Work function and density of states near the Fermi level of films that contain platinum

Tabulated are calculated work function and density of states near the Fermi level (PBE, GPAW 26.7.0) for 10 films that contain platinum. Structures were relaxed beforehand with PBEsol.

```
crystal,crystal structure,film,work function (eV),DOS within 0.2 eV of the Fermi level (states/eV per atom)
TiPt3(111),–,"9 Å, Pt at the surface",5.20,0.50
Ni2AuPt(110),–,"8 Å, Au at the surface",5.14,1.39
Fe3NiPt(001),–,"13 Å, Pt at the surface",5.03,0.84
Pt2Si(100),I4/mmm,5.9 Å,4.99,0.38
Pt2W5Si5Ge3(100),–,"8 Å, Pt at the surface",4.82,0.71
Pt6Te5S(010),Cm,11.7 Å,4.79,0.36
Pt2SiGe(010),P2_1/m,7.3 Å,4.73,0.39
Al3Pt2(10-10),–,"11 Å, Al at the surface",4.70,0.29
Cu2Pt(100),I4/mmm,6.9 Å,4.49,0.44
Li2Pt(11-20),P6/mmm,8.3 Å,3.39,0.26
```

The work function ranges from 3.39 eV for Li2Pt(11-20) to 5.20 eV for TiPt3(111). A higher density of states near the Fermi level tends to go with a larger work function. One departure: Cu2Pt(100) exceeds Pt6Te5S(010) in density of states near the Fermi level (0.44 states/eV per atom against 0.36 states/eV per atom), while its work function of 4.49 eV is smaller than the 4.79 eV of Pt6Te5S(010).